The table below lists the elastic constant C33, product of resistivity and mean free path and longitudinal speed of sound of 12 crystals of three elements, calculated with PBEsol in VASP 6.6.1.

```
crystal   structure  C33 (GPa)  resistivity × mean free path (×10⁻¹⁶ Ω m²)  longitudinal speed of sound (km/s)
ZrTaB2       P4/mmm      492.5                                         9.8                                6.44
NiPt2Os      P4/mmm      468.2                                         5.0                                5.02
Mo2AsP        P-6m2      459.9                                        11.2                                6.88
YZrN2          R-3m      413.6                                        11.7                                8.00
TiTaSi2      P4/mmm      359.3                                        11.5                                5.43
Co2NiIr      P4/mmm      348.6                                         5.3                                5.57
Ti3Rh2Mo     P4/mmm      339.5                                        12.8                                5.77
Zr2BC         P-3m1      286.7                                        11.7                                7.44
NiRuGe2      P4/mmm      263.4                                        11.0                                5.12
In3NiCu        P3m1      212.0                                        15.5                                4.20
BaRu2As2     I4/mmm       89.4                                        26.2                                4.33
BaAlSi        P-6m2       74.9                                        20.3                                5.12
```

- Of all entries, BaRu2As2 has the largest product of resistivity and mean free path (26.2 ×10⁻¹⁶ Ω m²) and NiPt2Os the smallest (5.0 ×10⁻¹⁶ Ω m²).
- As a rule, though not without exception, a crystal with a larger product of resistivity and mean free path has a lower elastic constant C33.
- An exception: YZrN2 has a larger product of resistivity and mean free path than NiRuGe2 (11.7 ×10⁻¹⁶ Ω m² and 11.0 ×10⁻¹⁶ Ω m²), but the elastic constant C33 of YZrN2, 413.6 GPa, is higher than that of NiRuGe2, 263.4 GPa.
- Compare Mo2AsP and NiRuGe2. Their products of resistivity and mean free path are close (11.2 ×10⁻¹⁶ Ω m² and 11.0 ×10⁻¹⁶ Ω m²), while their elastic constants C33 are not (459.9 GPa and 263.4 GPa).
- For the 4 entries that contain nickel, the product of resistivity and mean free path averages 9.2 ×10⁻¹⁶ Ω m². For all other entries it averages 14.4 ×10⁻¹⁶ Ω m².